For 7 crystals of space group Amm2, I calculated the formation energy and effective hole mass with PBE, using VASP. The values are collected below.

```
crystal	formation energy (eV/atom)	hole mass (mₑ)
Mg3Cd5Te8	-0.613	0.25
GeSnC14	0.852	0.41
ZrTiSn2O6	-2.368	0.55
NbInGe2O6	-1.734	0.99
RbLaHf2O6	-3.285	1.39
Ba3ZrTi2O9	-3.150	1.48
Ca3Ti2SnO9	-2.798	2.55
```

There is a general tendency for the effective hole mass to be smaller in crystals whose formation energy is higher, with some departures. One departure from the trend: Ca3Ti2SnO9 has a higher formation energy than RbLaHf2O6 (-2.798 eV/atom versus -3.285 eV/atom), while its effective hole mass is larger (2.55 mₑ versus 1.39 mₑ).